The table below lists the ionisation energy and band gap of 7 films with (11-20) faces, as calculated with revPBE in Quantum ESPRESSO. The geometries entering these calculations come from an earlier relaxation with PBE.

| crystal | crystal structure | film | ionisation energy (eV) | band gap (eV) |
|---|---|---|---|---|
| Al2PN(11-20) | R3m | 7.0 Å | 5.219 | 1.43 |
| AlBSbAs(11-20) | R3m | 3.9 Å | 5.198 | 1.30 |
| BiSb(11-20) | R3m | 11.2 Å | 4.326 | 0.17 |
| AlBN2(11-20) | R3m | 8.6 Å | 4.916 | 2.52 |
| NaBiS2(11-20) | R-3m | 6.1 Å | 4.447 | 0.62 |
| Y2O3(11-20) | P-3m1 | 11.0 Å | 4.161 | 2.73 |
| CsGeBr3(11-20) | R3m | 16.0 Å | 5.482 | 2.11 |

Of the crystals listed, CsGeBr3(11-20) has the highest ionisation energy, 5.482 eV, and Y2O3(11-20) the lowest, 4.161 eV. Sorting the crystals by ionisation energy gives no recognizable order in the band gap.